Calculation of elastic constant C13, elastic constant C33, band gap and elastic constant C12 for crystals of space group P3m1

The elastic constant C13, elastic constant C33, band gap and elastic constant C12 of 12 crystals of space group P3m1 have been calculated with PBEsol, using ABINIT. The results are collected in the following table.

| crystal | C13 (GPa) | C33 (GPa) | band gap (eV) | C12 (GPa) |
|---|---|---|---|---|
| ZnBeTeSe | 32 | 132.8 | 1.32 | 43 |
| MgZn2TeS2 | 36 | 105.3 | 0.43 | 41 |
| MgZnSe2 | 37 | 95.9 | 1.57 | 43 |
| GaBP2 | 41 | 308.9 | 0.24 | 52 |
| Zn3CdSe2S2 | 42 | 122.4 | 1.23 | 50 |
| Zn3HgSe2S2 | 44 | 122.6 | 0.69 | 51 |
| Zn3HgSeS3 | 46 | 130.5 | 0.78 | 51 |
| GaInBP3 | 49 | 218.1 | 0.20 | 59 |
| ScAlGaN3 | 91 | 503.2 | 1.30 | 129 |
| YScN2 | 97 | 198.6 | 1.25 | 150 |
| YGaN2 | 106 | 178.6 | 0.96 | 92 |
| YAlN2 | 113 | 205.5 | 1.76 | 92 |

A tendency is seen for the elastic constant C12 to rise with the elastic constant C13: a higher elastic constant C13 mostly goes with a higher elastic constant C12. An exception is found in YAlN2 and YScN2: the elastic constant C13 of YAlN2 is higher (113 GPa against 97 GPa), yet its elastic constant C12 is lower (92 GPa against 150 GPa). Among the crystals, 4 contain nitrogen. Their mean elastic constant C12 is 116 GPa, against 49 GPa for the remainder.